# Results for crystals of space group P3m1: densities of states near the Fermi level

Listed below are the densities of states near the Fermi level of 7 crystals of space group P3m1. The numbers come from calculations with r2SCAN+SOC as the method and the unnamed code as the code. Lattice and atomic positions were taken from an earlier relaxation carried out with r2SCAN. The column of mean atomic mass comes from the formula, not from the calculations.

```
crystal    mean atomic mass (u)  DOS within 0.2 eV of the Fermi level (states/eV per atom)
AlInSbP                      74                                                      0.028
WSiC2                        59                                                      0.247
NbWSi2C4                     48                                                      0.332
AuPd2SnSb                   130                                                      0.372
WMoSi2C4                     48                                                      0.408
CuAuPd2Sn                   118                                                      0.424
V3Al2WC2                     52                                                      0.530
```

Between the mean atomic mass and the density of states near the Fermi level, no consistent trend can be seen here.